# Crystals of space group I4/mmm: densities of states near the Fermi level

The table lists the densities of states near the Fermi level of 8 crystals of space group I4/mmm, as calculated with rev-vdW-DF2 in CP2K. The crystal structures had been relaxed with PBE before these calculations. The mean atomic mass is derived from the formula of each crystal rather than calculated.

```
crystal   DOS within 0.2 eV of the Fermi level (states/eV per atom)  mean atomic mass (u)
Zr2HfN3                                                         0.3                    67
LaCu2Ge2                                                        0.3                    82
Hf3BC2                                                          0.3                    95
Hf3CN2                                                          0.2                    96
YScPb                                                           1.3                   114
Zr2Au                                                           0.5                   126
Pd2Pt                                                           2.1                   136
TiPt8                                                           1.0                   179
```

When the crystals are compared by mean atomic mass, those with the higher values are mostly found to have a higher density of states near the Fermi level too. An exception is found for Hf3CN2 and Zr2HfN3: the mean atomic mass of Hf3CN2 is higher (96 u against 67 u), yet its density of states near the Fermi level is lower (0.2 states/eV per atom against 0.3 states/eV per atom). The density of states near the Fermi level of Pd2Pt, 2.1 states/eV per atom, is the highest value in the table. At the other end, 0.2 states/eV per atom is obtained for Hf3CN2. The mean density of states near the Fermi level is 0.3 states/eV per atom for the 3 crystals that contain hafnium and 1.0 states/eV per atom for all others.